Table of minimum direct gaps for crystals of three elements

The table lists the minimum direct gaps of 10 crystals of three elements, calculated with PW91 in FLEUR. The structures had been relaxed with LDA before these calculations. Unlike the calculated columns, the mean atomic mass comes from the formula.

| crystal | mean atomic mass (u) | minimum direct gap (eV) |
|---|---|---|
| GeSnTe2 (Cm) | 112 | 0.24 |
| HgPbS2 (R3m) | 118 | 0.97 |
| Mg3SeS2 (P-3m1) | 36 | 3.10 |
| NaAlO2 (R-3m) | 20 | 5.41 |
| Pb4Te3Se (R-3m) | 161 | 0.55 |
| NaBr2F (P4/mmm) | 50 | 0.57 |
| Cd2TeSe (P3m1) | 108 | 0.28 |
| Mg3SeS2 (P3m1) | 36 | 2.90 |
| Al3InN4 (Cmmm) | 31 | 3.43 |
| La2I3Cl3 (Amm2) | 96 | 1.85 |

NaAlO2 has the largest minimum direct gap (5.41 eV) and GeSnTe2 the smallest minimum direct gap (0.24 eV). The minimum direct gap is usually smaller where the mean atomic mass is higher. HgPbS2 runs against this trend: its mean atomic mass is higher than that of Cd2TeSe (118 u against 108 u), yet its minimum direct gap is larger (0.97 eV against 0.28 eV). The same kind of exception is seen for Pb4Te3Se relative to GeSnTe2. The mean atomic mass of Pb4Te3Se is higher at 161 u versus 112 u, yet its minimum direct gap of 0.55 eV is larger than the 0.24 eV found for GeSnTe2. A mean minimum direct gap of 0.36 eV holds for the 3 crystals that contain tellurium, compared with 2.60 eV for the remaining ones.